Calculated elastic constant C44, elastic constant C11 and longitudinal speed of sound of crystals that contain mercury

For 11 crystals that contain mercury, the table reports elastic constant C44, elastic constant C11 and longitudinal speed of sound as obtained from calculations with PET-OMAD-S. These calculations were carried out in UPET 0.3.1. Mean atomic masses are fixed by the composition. They do not depend on the calculations.

| crystal | C44 (GPa) | C11 (GPa) | longitudinal speed of sound (km/s) | mean atomic mass (u) |
|---|---|---|---|---|
| ZnHgS2 (R3m) | 21.11 | 96.15 | 3.9 | 82.52 |
| ZnHgS2 (P3m1) | 20.14 | 89.39 | 3.9 | 82.52 |
| Be2HgTe2Se (I-4m2) | 35.11 | 95.42 | 3.8 | 92.13 |
| Ga2HgS4 (I-4) | 31.43 | 56.37 | 3.7 | 66.90 |
| CdHgS2 (P-4m2) | 24.25 | 86.41 | 3.6 | 94.28 |
| Zn2HgTe2Se (P3m1) | 16.53 | 79.28 | 3.4 | 110.92 |
| ZnHg3Te4 (P-4m2) | 20.76 | 65.33 | 2.9 | 147.19 |
| HgSe (wurtzite) | 11.05 | 66.71 | 2.9 | 139.78 |
| Hg5Te2Se3 (R3m) | 10.17 | 66.86 | 2.8 | 149.51 |
| Hg5Te4Se (I4/mmm) | 8.97 | 78.42 | 2.7 | 159.23 |
| NaHg2 (P6/mmm) | 8.58 | 60.00 | 2.2 | 141.39 |

The data show a tendency for the elastic constant C44 and the longitudinal speed of sound to move together. A crystal with a higher elastic constant C44 mostly has a higher longitudinal speed of sound. A counterexample is found in CdHgS2 and ZnHgS2 (P3m1). With 24.25 GPa against 20.14 GPa, CdHgS2 has the higher elastic constant C44. With 3.6 km/s against 3.9 km/s, its longitudinal speed of sound is still lower than that of ZnHgS2 (P3m1). At 35.11 GPa, the elastic constant C44 of Be2HgTe2Se is the highest in the set. At 8.58 GPa, that of NaHg2 is the lowest. A mean elastic constant C44 of 24.23 GPa is found for the 4 crystals that contain sulfur. The other crystals give a mean of 15.88 GPa.